Calculated minimum direct gap, volume per atom and density for crystals of two elements

We calculated the minimum direct gap, volume per atom and density of 19 crystals of two elements with PBEsol+D3, using SIESTA 5.4.2. The results are collected in the table. The mean atomic mass needed no calculation beyond the formula.

| crystal | minimum direct gap (eV) | volume per atom (Å³) | density (g/cm³) | mean atomic mass (u) |
|---|---|---|---|---|
| BaI2 (Pnma) | 3.5 | 40.1 | 5.395 | 130.4 |
| InTe (P6_3/mmc) | 0.3 | 34.8 | 5.776 | 121.2 |
| GaTe (P-6m2) | 0.4 | 29.7 | 5.525 | 98.7 |
| Sb2Se3 (Pnma) | 0.8 | 26.2 | 6.097 | 96.1 |
| CsCl (rock salt) | 5.1 | 40.7 | 3.433 | 84.2 |
| InS (C2/m) | 1.2 | 22.1 | 5.528 | 73.4 |
| La2O3 (P-3m1) | 3.9 | 15.8 | 6.839 | 65.2 |
| CdP2 (Pna2_1) | 1.8 | 22.2 | 4.356 | 58.1 |
| RbO (P-62m) | 2.0 | 20.1 | 4.189 | 50.7 |
| SnO2 (P6_422) | 1.7 | 22.4 | 3.719 | 50.2 |
| GeS2 (I-42d) | 2.3 | 22.1 | 3.421 | 45.6 |
| GaN (zinc blende) | 1.8 | 11.4 | 6.120 | 41.9 |
| CaS (rock salt) | 3.0 | 22.1 | 2.715 | 36.1 |
| KO (P-62m) | 2.3 | 17.3 | 2.652 | 27.5 |
| NaF (rock salt) | 6.3 | 12.1 | 2.871 | 21.0 |
| Na2O (Pn-3m) | 0.7 | 20.5 | 1.672 | 20.7 |
| Al2O3 (C2/m) | 4.9 | 9.4 | 3.621 | 20.4 |
| SiO2 (rutile) | 5.3 | 7.8 | 4.244 | 20.0 |
| SiO2 (P6_3/mmc) | 6.1 | 17.3 | 1.918 | 20.0 |

As a tendency, a larger volume per atom went with a higher mean atomic mass in this table. CaS and La2O3 went against the tendency. The volume per atom was larger for CaS (22.1 Å³) than for La2O3 (15.8 Å³), while the mean atomic mass of CaS (36.1 u) was lower than that of La2O3 (65.2 u). The volume per atom was largest for CsCl (40.7 Å³) and smallest for SiO2 (rutile) (7.8 Å³). The 8 crystals that contain oxygen had a mean volume per atom of 16.3 Å³, the others one of 25.8 Å³.